Computed formation energies for crystals that contain gallium

For 9 crystals that contain gallium, the table lists formation energies. These are calculated values, obtained with PBE in VASP 6.6.1. I worked out the mean atomic mass from each formula, so it isn't a product of the calculations.

```
crystal,structure,mean atomic mass (u),formation energy (eV/atom)
YGaAu,P6_3/mmc,119,-0.82
Ta3Cr3Ga5,P6_3/mmc,95,0.05
LaGaGe,P-6m2,94,-0.74
La2Ga5Ni5,Amm2,77,-0.47
GaIn3As2N2,Pm,74,0.09
MgGa2As2,R-3m,63,-0.33
Al5GaAs6,C2/m,55,-0.19
V6Ga2Si3,Ibam,48,-0.39
Al2Ga4PN5,P3m1,36,-0.61
```

Of all the crystals here, GaIn3As2N2 has the highest formation energy (0.09 eV/atom) and YGaAu the lowest (-0.82 eV/atom). Comparing mean atomic mass with formation energy across these crystals, I find no recognisable pattern. The 3 crystals that contain arsenic have a mean formation energy of -0.14 eV/atom, compared with -0.50 eV/atom for the rest.